The table below lists the density of states near the Fermi level and defect formation energy of 9 point defects in crystals that contain nitrogen. All values were calculated with r2SCAN in VASP.

| crystal | crystal structure | defect | DOS within 0.4 eV of the Fermi level (states/eV per atom) | defect formation energy (eV) |
|---|---|---|---|---|
| Ba3N | P6_3/mcm | B interstitial, cell of 25 atoms | 0.82 | 0.392 |
| HfMoN2 | P-6m2 | Hf vacancy, cell of 35 atoms | 0.47 | 0.162 |
| TiMo7N8 | P3m1 | Ti-on-Mo antisite (site 1 of 3), cell of 32 atoms | 0.43 | −2.513 |
| Nb2Cr2CN | P2_1/m | H interstitial, cell of 25 atoms | 0.41 | 0.129 |
| Hf2AlN | P6_3/mmc | Al-on-Hf antisite, cell of 32 atoms | 0.32 | 2.299 |
| ZrN | rock salt | C interstitial, cell of 33 atoms | 0.29 | 4.070 |
| Hf8C3N5 | C2/m | C-on-N antisite (site 3 of 3), cell of 32 atoms | 0.26 | 2.131 |
| Hf2CN | P-3m1 | Hf vacancy, cell of 35 atoms | 0.25 | 6.163 |
| Ta2NbN3 | P3 | Nb vacancy (3-fold site), cell of 35 atoms | 0.21 | 4.874 |

At 6.163 eV, the Hf vacancy in Hf2CN tops the table in defect formation energy, while the Ti-on-Mo antisite in TiMo7N8 sits at the bottom with −2.513 eV. There is a general tendency for a higher density of states near the Fermi level to go with a lower defect formation energy. Do not expect it to hold for every pair. A case that breaks the pattern is the B interstitial in Ba3N. Its density of states near the Fermi level of 0.82 states/eV per atom is higher than the 0.43 states/eV per atom of the Ti-on-Mo antisite in TiMo7N8, and yet its defect formation energy, at 0.392 eV, is higher than the −2.513 eV of the Ti-on-Mo antisite in TiMo7N8.